# Fermi velocity, formation energy and basal-plane Drude plasma energy of crystals of space group P4/mmm that contain copper, calculated values

Using the unnamed code with PBEsol, the Fermi velocity, formation energy and basal-plane Drude plasma energy were calculated for 12 crystals of space group P4/mmm that contain copper, and the results are collected below.

| crystal | mean Fermi velocity (×10⁵ m/s) | formation energy (eV/atom) | basal-plane Drude plasma energy (eV) |
|---|---|---|---|
| CuW | 5.0 | 0.3533 | 8.181 |
| NiCu3 | 5.0 | 0.0119 | 6.448 |
| NbCu2Ir | 3.4 | -0.0203 | 6.172 |
| NbCo2Cu | 1.7 | -0.0315 | 2.669 |
| Al2CuAg | 8.8 | -0.0580 | 8.210 |
| Ta2AlCu | 3.6 | -0.0643 | 5.542 |
| CuIr2W | 5.3 | -0.1079 | 7.848 |
| AlCu | 9.0 | -0.1679 | 7.357 |
| AlCu3 | 10.0 | -0.1911 | 8.818 |
| Zn2CuPd | 8.6 | -0.3182 | 7.825 |
| Al2CuPt | 10.2 | -0.6122 | 7.169 |
| CaCuO2 | 6.7 | -1.8510 | 5.315 |

A higher formation energy is, for the most part, accompanied by a lower Fermi velocity. The tendency does not hold for CuW compared with NbCo2Cu. Although the formation energy of CuW is higher, 0.3533 eV/atom as opposed to -0.0315 eV/atom, its Fermi velocity of 5.0 ×10⁵ m/s is higher than the 1.7 ×10⁵ m/s of NbCo2Cu. Among the crystals listed, CuW has the highest formation energy (0.3533 eV/atom) and CaCuO2 the lowest (-1.8510 eV/atom).